Crystals of space group Fm-3m: density, volume per atom and formation energy

The values in the following table, the density, volume per atom and formation energy of 8 crystals of space group Fm-3m, were obtained from PET-OMAD-S calculations in UPET. The mean atomic mass listed here follows from the formula and is not an outcome of the calculations.

```
crystal    density (g/cm³)  volume per atom (Å³)  formation energy (eV/atom)  mean atomic mass (u)
Rb2WCl6               3.95                26.514                      -1.389                    63
Na3Bi                 4.20                27.500                      -0.376                    69
Cs2WCl6               4.25                28.774                      -1.430                    74
Sr6BiPN2              5.01                26.321                      -0.903                    79
LaLuB12               5.33                 9.864                      -0.264                    32
ScPb2AsS6             5.49                21.966                      -0.387                    73
Cu3Au                12.50                12.871                      -0.002                    97
Ta3Ru                16.33                16.370                      -0.195                   161
```

Crystals with a larger volume per atom tend to have a lower formation energy. Na3Bi and Sr6BiPN2 provide a counterexample. The volume per atom of Na3Bi is larger (27.500 Å³ against 26.321 Å³), but the formation energy of Na3Bi is higher (-0.376 eV/atom against -0.903 eV/atom). Among these crystals, LaLuB12 has the smallest volume per atom, 9.864 Å³, and Cs2WCl6 the largest, 28.774 Å³.